### Crystals of two elements compared by band gaps

We calculated the band gaps of 11 crystals of two elements. The method was HSE03, and the runs were done in VASP. One point on the geometry. The structures come from an earlier relaxation with PBEsol. The mean atomic mass needs no calculation of this kind. You can read it off the formula.

```
crystal	structure	mean atomic mass (u)	band gap (eV)
LiCl	rock salt	21.20	7.693
GaN	zinc blende	41.87	2.815
RhSe2	Pa-3	86.95	0.000
AgP2	P2_1/c	56.61	1.116
CO2	P3_221	14.67	8.116
ZrO2	P4_2/nmc	41.07	5.445
TiGe	zinc blende	60.25	0.514
TiS2	I-42d	37.33	2.023
LaCl3	P6_3/m	61.31	5.550
Si3Ge5	P3m1	55.93	0.809
SiGe	P-3m1	50.36	0.616
```

- Now compare the band gap with the mean atomic mass. Crystals whose band gap is larger mostly have a lower mean atomic mass. This is a tendency, not a strict rule.
- Compare LaCl3 with SiGe. The band gap is 5.550 eV for LaCl3 and 0.616 eV for SiGe. The mean atomic mass is 61.31 u for LaCl3 and 50.36 u for SiGe. So here the trend breaks, since the mean atomic mass of LaCl3 is higher.
- In the table, CO2 has the largest band gap. That value is 8.116 eV. At the other end sits RhSe2, with 0.000 eV.